## Calculated volume per atom, longitudinal speed of sound and shear modulus of crystals of three elements

Calculations with MACE-MPA-0 in MACE gave the volume per atom, longitudinal speed of sound and shear modulus listed here for 10 crystals of three elements.

| crystal | volume per atom (Å³) | longitudinal speed of sound (km/s) | shear modulus (GPa) |
|---|---|---|---|
| NbMoN2 (Pmm2) | 10.465 | 8.3 | 154.45 |
| Al2CoRu (I4mm) | 12.669 | 7.0 | 118.26 |
| NbAl5Rh4 (P4/mmm) | 14.131 | 6.4 | 91.58 |
| NbSiC2 (P-4m2) | 12.179 | 6.3 | 38.51 |
| Y2In3N5 (R-3m) | 13.773 | 5.8 | 75.36 |
| NbReW (Cmmm) | 16.315 | 5.8 | 131.95 |
| Co2NiIr (P3m1) | 12.121 | 5.5 | 107.65 |
| ZrHfN (Pmn2_1) | 15.773 | 5.4 | 86.12 |
| In3Ru2Pb (Pmma) | 22.354 | 3.8 | 37.87 |
| HfSn3Se8 (Cmmm) | 26.802 | 2.9 | 8.91 |

The volume per atom and the longitudinal speed of sound tend to move in opposite directions: a larger volume per atom usually goes with a lower longitudinal speed of sound. Compare NbAl5Rh4 and Co2NiIr: the volume per atom is 14.131 Å³ for NbAl5Rh4 and 12.121 Å³ for Co2NiIr, while the longitudinal speed of sound is 6.4 km/s and 5.5 km/s. So the crystal with the larger volume per atom here has the higher longitudinal speed of sound. The 4 crystals that contain niobium have a mean longitudinal speed of sound of 6.7 km/s, the others one of 5.1 km/s. The highest longitudinal speed of sound in the table belongs to NbMoN2, at 8.3 km/s, and the lowest to HfSn3Se8, at 2.9 km/s.